### Films with (010) faces, with calculated electron affinity, ionisation energy and minimum direct gap

GPAW 26.7.0 was used to calculate the electron affinity, ionisation energy and minimum direct gap of 8 films with (010) faces with MS2, and the results were entered in the table. The geometries used here came from an earlier relaxation with PBEsol.

```
crystal          crystal structure    film  electron affinity (eV)  ionisation energy (eV)  minimum direct gap (eV)
ZnGeN2(010)                 Pna2_1   9.6 Å                    4.31                    6.08                      1.8
CsRbSiI5Br(010)               Imm2  15.9 Å                    5.06                    5.83                      0.8
Ga3InP4(010)                    Cm   9.8 Å                    4.33                    5.52                      1.6
AlGaAsP(010)                Pmc2_1  20.4 Å                    4.09                    5.42                      1.6
GaAlAs2(010)                    Cm  10.1 Å                    4.42                    5.37                      1.4
GaIn3As2P2(010)                 Cm   8.3 Å                    3.93                    5.28                      1.5
Ge3SnTe4(010)                   Cm  10.6 Å                    4.27                    4.66                      0.6
RbBSe3(010)                 P2_1/c  12.3 Å                    1.81                    4.00                      2.3
```

Crystals with a higher ionisation energy tended to have a larger electron affinity as well. Not every crystal followed this tendency. ZnGeN2(010), with an ionisation energy of 6.08 eV, had a higher ionisation energy than GaAlAs2(010) (5.37 eV), yet its electron affinity of 4.31 eV was smaller than the 4.42 eV of GaAlAs2(010). No crystal in the table exceeded CsRbSiI5Br(010) in electron affinity, which came to 5.06 eV, and none fell below RbBSe3(010), at 1.81 eV.